This table covers 10 niobium-doped crystals. The change in volume per atom, substitution energy and distance to the site's neighbours shown for each were computed with PBEsol, and the runs were done in the unnamed plane-wave code.

```
crystal	crystal structure	defect	change in volume (%)	substitution energy (eV)	mean distance to neighbours (Å)
HfZn2	cubic Laves	Nb-doped, cell of 24 atoms	-1.059	0.241	2.9977
Sc7P3	P6_3mc	Nb-doped, cell of 40 atoms	-0.739	0.180	2.5960
ZrN	rock salt	Nb-doped, cell of 32 atoms	-0.706	1.532	2.2727
ZrHfSn	P-62m	Nb-doped, cell of 27 atoms	-0.623	0.423	2.7929
MoN	Amm2	Nb-doped, −3% biaxial strain in the (10-10) plane, cell of 32 atoms	0.301	-1.555	2.1423
Ti2Cu	I4/mmm	Nb-doped, cell of 27 atoms	0.446	0.511	2.8005
WSi4C5	R3m	Nb-doped, cell of 40 atoms	0.678	-0.742	2.1342
Ti4O5	I4/m	Nb-doped, cell of 36 atoms	0.872	1.924	2.1323
TiO2	I4/m	Nb-doped, cell of 36 atoms	0.906	1.032	1.9005
ZrTiO4	C2/m	Nb-doped, cell of 36 atoms	1.264	1.946	1.9655
```

On the whole, a larger distance to the site's neighbours goes with a smaller change in volume per atom, but not in every case. The trend does not hold for Nb-doped Ti2Cu and Nb-doped ZrN. With 2.8005 Å against 2.2727 Å, Nb-doped Ti2Cu has the larger distance to the site's neighbours, and still its change in volume per atom, at 0.446 %, is larger than that of Nb-doped ZrN, at -0.706 %. With almost equal distance to the site's neighbours (2.7929 Å for Nb-doped ZrHfSn, 2.8005 Å for Nb-doped Ti2Cu), these two still differ clearly in change in volume per atom: -0.623 % against 0.446 %. Taking only the 3 crystals that contain oxygen, the mean distance to the site's neighbours is 1.9994 Å. The remaining crystals average 2.5338 Å. The distance to the site's neighbours is largest for Nb-doped HfZn2, with 2.9977 Å, and smallest for Nb-doped TiO2, with 1.9005 Å. Defects are taken as neutral, and atoms removed or added are exchanged with the pure elements.